Calculations with FLEUR at the LDA (VWN) level supply the band gaps of the 6 crystals that contain nitrogen assembled in the table. The geometries entering these calculations stem from an earlier relaxation with r2SCAN+rVV10. The mean atomic mass given in the table is not a calculated result but follows directly from the chemical formula.

\begin{tabular}{lrrr}
\hline
crystal & structure & mean atomic mass (u) & band gap (eV) \\
\hline
Al2PN & P-3m1 & 25 & 0.00 \\
B2PN & P-3m1 & 17 & 0.00 \\
BN & Fmm2 & 12 & 3.22 \\
BN & R3m & 12 & 3.92 \\
BN & P-6m2 & 12 & 4.18 \\
BN & zinc blende & 12 & 4.36 \\
\hline
\end{tabular}

On the whole, the band gap and the mean atomic mass move in opposite directions: where the band gap is larger, the mean atomic mass is usually lower.